## Lattice parameter c, mean nearest-neighbour distance and minimum optical phonon frequency for a set of crystals of the NiAs type

The calculations used PET-MAD-S 1.6 in UPET 0.3.1 and cover 6 crystals of the NiAs type. For each, the table gives the lattice parameter c, mean nearest-neighbour distance and minimum optical phonon frequency.

```
crystal   c (Å)  mean nearest-neighbour distance (Å)  min. optical phonon at Γ (cm⁻¹)
PdSn     5.5994                               2.7419                           107.01
NiSn     5.0643                               2.5659                           134.76
PtSn     5.4795                               2.7455                            80.89
TiN      5.2013                               2.1483                           239.22
PtGe     5.3891                               2.5932                            65.54
NbSe     7.2112                               2.6475                           128.91
```

PtSn shows the largest mean nearest-neighbour distance, 2.7455 Å. At the other end, TiN has the smallest mean nearest-neighbour distance, 2.1483 Å. In most cases, the crystals with the larger lattice parameter c also have the larger mean nearest-neighbour distance. NbSe and PtSn run against this tendency. NbSe has the larger lattice parameter c of the two (7.2112 Å against 5.4795 Å), yet its mean nearest-neighbour distance is smaller (2.6475 Å against 2.7455 Å). Moving one element down its group gives the series NiSn 2.5659 Å, PdSn 2.7419 Å, PtSn 2.7455 Å, and the mean nearest-neighbour distance grows at every step.